**Table of electron affinity, minimum direct gap, mean nearest-neighbour distance and ionisation energy for films with (11-20) faces**

Here we collect 8 films with (11-20) faces and list their electron affinity, minimum direct gap, mean nearest-neighbour distance and ionisation energy. All values were calculated with PBE, using GPAW.

| crystal | crystal structure | film | electron affinity (eV) | minimum direct gap (eV) | mean nearest-neighbour distance (Å) | ionisation energy (eV) |
|---|---|---|---|---|---|---|
| CsRbI2(11-20) | R-3m | 10.8 Å | 1.79 | 3.4 | 3.677 | 5.218 |
| NaYS2(11-20) | R-3m | 8.0 Å | 2.57 | 2.5 | 2.665 | 5.052 |
| BeSe(11-20) | wurtzite | 3.7 Å | 2.71 | 3.8 | 2.147 | 6.469 |
| GaIn2SbAs2(11-20) | P3m1 | 4.4 Å | 3.73 | 1.5 | 2.575 | 5.084 |
| GaAlAs2(11-20) | P3m1 | 10.1 Å | 3.91 | 1.4 | 2.465 | 5.266 |
| NaBiTeSe(11-20) | R3m | 6.5 Å | 3.98 | 0.7 | 2.871 | 4.581 |
| GaInAs2(11-20) | R3m | 8.4 Å | 4.01 | 1.0 | 2.528 | 4.966 |
| ZnCdSe2(11-20) | R3m | 8.4 Å | 4.19 | 1.5 | 2.489 | 5.742 |

A higher ionisation energy usually goes with a smaller mean nearest-neighbour distance in this table. This is a tendency, and it has exceptions. CsRbI2(11-20) and GaInAs2(11-20) run against this: CsRbI2(11-20) has the higher ionisation energy (5.218 eV against 4.966 eV), yet its mean nearest-neighbour distance is larger (3.677 Å against 2.528 Å).